The table below lists the elastic constant C44, density, volume per atom and elastic constant C11 of 11 crystals that contain germanium, calculated with SevenNet-l3i5 in SevenNet.

| crystal | C44 (GPa) | density (g/cm³) | volume per atom (Å³) | C11 (GPa) |
|---|---|---|---|---|
| Ni3PtSi2Ge2 (P4mm) | 39.10 | 8.9 | 13.33 | 136.1 |
| YCu2SiGe (I4mm) | 52.61 | 6.4 | 16.41 | 164.0 |
| WSiGe (I4mm) | 108.77 | 10.9 | 14.50 | 300.9 |
| La2MgGeO6 (P4/mmm) | 78.62 | 6.5 | 11.95 | 292.1 |
| Ge3Sn3N8 (P-6) | 43.86 | 5.5 | 14.87 | 180.6 |
| NiGe (CsCl type) | 27.65 | 8.5 | 12.89 | 141.9 |
| Si3Ge2Sn (P3m1) | 30.82 | 4.1 | 23.70 | 114.8 |
| Mo2GeSn (P3m1) | 30.73 | 7.7 | 20.66 | 102.6 |
| NiIrRu2Ge2 (P-4m2) | 34.81 | 11.7 | 14.12 | 242.9 |
| LiPd2Ge (Heusler) | 46.88 | 8.6 | 14.11 | 130.1 |
| Li8GeO6 (R-3) | 71.51 | 3.0 | 8.38 | 177.0 |

As a rule, though with some exceptions, the crystals with the higher elastic constants C44 also have the higher elastic constants C11. Not every pair follows the pattern. For YCu2SiGe and NiIrRu2Ge2, the elastic constants C44 are 52.61 GPa and 34.81 GPa, so YCu2SiGe has the higher elastic constant C44, yet the elastic constants C11 are 164.0 GPa and 242.9 GPa, and the elastic constant C11 of YCu2SiGe is the lower one. For the 3 crystals in the table that contain tin, the mean elastic constant C11 comes to 132.7 GPa. The remaining crystals have a mean of 198.1 GPa. Among these crystals, WSiGe has the highest elastic constant C11, at 300.9 GPa, and Mo2GeSn the lowest, at 102.6 GPa.